Computed volume per atom and density across crystals of three elements

For 14 crystals of three elements, the volume per atom and density were calculated with vdW-DF-cx using SIESTA 5.4.2. The results are given below. The mean atomic mass is derived from the formula of each crystal and is not a calculated quantity.

\begin{tabular}{lrrr}
\hline
crystal & volume per atom (Å³) & density (g/cm³) & mean atomic mass (u) \\
\hline
NaLi4F5 (I4/mmm) & 9.630 & 2.5 & 14.6 \\
K2PdC2 (P-3m1) & 23.883 & 2.9 & 41.7 \\
Cs2SnCl6 (Fm-3m) & 31.031 & 3.6 & 66.4 \\
Mg3ZnO4 (Pmm2) & 11.462 & 3.7 & 25.3 \\
Si3Ge2C (Cm) & 17.560 & 3.8 & 40.3 \\
MgZnO2 (Fmm2) & 12.183 & 4.1 & 30.4 \\
Ga4AsP3 (Amm2) & 21.511 & 4.3 & 55.8 \\
Ga3P2N (Cmc2\_1) & 17.274 & 4.6 & 47.5 \\
AlCuSe2 (R3m) & 22.373 & 4.6 & 62.1 \\
WMoO5 (I4mm) & 17.518 & 4.9 & 51.4 \\
SiGeSn2 (C2/m) & 28.550 & 4.9 & 84.5 \\
In4As3P (Pmm2) & 28.387 & 5.2 & 89.4 \\
GaAgSe2 (P-4m2) & 25.089 & 5.6 & 83.9 \\
LiZrPb2 (P4/nmm) & 22.628 & 9.4 & 128.1 \\
\hline
\end{tabular}

Of the crystals listed, Cs2SnCl6 has the largest volume per atom (31.031 Å³) and NaLi4F5 the smallest volume per atom (9.630 Å³). Where the volume per atom is larger, the mean atomic mass is usually higher as well. Cs2SnCl6 and LiZrPb2 run against this tendency: Cs2SnCl6 has the larger volume per atom (31.031 Å³ against 22.628 Å³), yet its mean atomic mass is lower (66.4 u against 128.1 u). Crystals that contain oxygen, 3 in number, average a volume per atom of 13.721 Å³. The rest average 22.538 Å³.